**Computed values of density of states near the Fermi level and work function: films with (100) faces**

The table lists density of states near the Fermi level and work function for 7 films with (100) faces, calculated with rev-vdW-DF2 in CP2K. Lattice parameters and atomic positions come from an earlier relaxation with PBEsol.

```
crystal        crystal structure                     film  DOS within 0.2 eV of the Fermi level (states/eV per atom)  work function (eV)
Hf3Ge2(100)               P4/mbm                   10.6 Å                                                       0.88                 4.1
TaNbN2(100)                 Imm2                    4.4 Å                                                       0.82                 4.2
Al3Ni2Pt(100)               Cmmm                    4.1 Å                                                       0.60                 5.1
Ta7Al2W5(100)                  –  11 Å, Al at the surface                                                       0.67                 3.8
TiGaSb(100)                 Fdd2                    3.9 Å                                                       0.65                 4.6
IrSi(100)                   Pnma                    8.3 Å                                                       0.63                 5.3
WMoN2(100)                  Imm2                    4.3 Å                                                       0.66                 4.5
```

The highest density of states near the Fermi level in the table belongs to Hf3Ge2(100) (0.88 states/eV per atom), the lowest density of states near the Fermi level to Al3Ni2Pt(100) (0.60 states/eV per atom). A larger work function mostly goes with a lower density of states near the Fermi level in this set. An exception is Hf3Ge2(100): its work function is larger than that of Ta7Al2W5(100) (4.1 eV against 3.8 eV), but its density of states near the Fermi level is higher (0.88 states/eV per atom against 0.67 states/eV per atom).